**Crystals of four elements: longitudinal speed of sound and shear modulus**

The table lists longitudinal speed of sound and shear modulus for 9 crystals of four elements. All values were calculated with PBEsol in the unnamed plane-wave code.

| crystal | longitudinal speed of sound (km/s) | shear modulus (GPa) |
|---|---|---|
| Ti2TaNbN4 (Cmmm) | 8.00 | 184 |
| K2TaBiO6 (P4/mmm) | 6.17 | 99 |
| TiNbRhMo (F-43m) | 6.18 | 96 |
| La2MnCoO6 (R-3) | 5.87 | 51 |
| AlGa2In3As6 (P31m) | 4.42 | 31 |
| Al4GeSb2Se (I-42m) | 4.90 | 30 |
| Zn2Cd2SeS3 (R3m) | 4.43 | 23 |
| AlGaTeS2 (Cc) | 3.76 | 20 |
| FeCu3Se2S2 (P-42m) | 3.58 | 20 |

The highest longitudinal speed of sound in the table belongs to Ti2TaNbN4. The lowest belongs to FeCu3Se2S2. Compare longitudinal speed of sound and shear modulus. In most cases, the crystal with the higher longitudinal speed of sound also has the higher shear modulus. The tendency does not hold for TiNbRhMo and K2TaBiO6. The longitudinal speed of sound is 6.18 km/s for TiNbRhMo and 6.17 km/s for K2TaBiO6. The shear modulus is 96 GPa for TiNbRhMo and 99 GPa for K2TaBiO6, so lower for TiNbRhMo. The mean longitudinal speed of sound is 3.92 km/s for the 3 crystals that contain sulfur, and 5.92 km/s for the others.